Calculated minimum direct gaps for crystals of three elements

Below you'll find minimum direct gaps for 11 crystals of three elements. These are calculated values (PBE, run in PySCF 2.15.1). For the geometries, I used structures that had already been relaxed with PBEsol, a different method. The mean atomic mass is taken from the formula, not from any of the calculations.

| crystal | structure | mean atomic mass (u) | minimum direct gap (eV) |
|---|---|---|---|
| HfSiC2 | P6_3mc | 58 | 1.08 |
| BaTiO3 | cubic perovskite | 47 | 1.89 |
| MgZnO2 | P-4m2 | 30 | 1.89 |
| AlInP2 | P-4m2 | 51 | 1.80 |
| ScNiSb | half-Heusler | 75 | 1.31 |
| Al8BiAs7 | Pmm2 | 59 | 0.73 |
| Zn2SeS | P3m1 | 60 | 1.58 |
| CuScO2 | P6_3/mmc | 35 | 2.20 |
| TiNiSn | half-Heusler | 75 | 1.20 |
| K2SnCl6 | Fm-3m | 46 | 2.32 |
| Ge2SnO6 | C222 | 40 | 2.56 |

At the top end for minimum direct gap is Ge2SnO6 with 2.56 eV. At the bottom is Al8BiAs7 with 0.73 eV. The mean atomic mass and the minimum direct gap tend to move in opposite directions here. Where the mean atomic mass is higher, the minimum direct gap is usually smaller. It doesn't hold for ScNiSb and Al8BiAs7. With 75 u against 59 u, ScNiSb has the higher mean atomic mass of the two, yet its minimum direct gap (1.31 eV) is larger than that of Al8BiAs7 (0.73 eV). Averaged over the 4 crystals that contain oxygen, the minimum direct gap is 2.13 eV, compared with 1.43 eV for the others.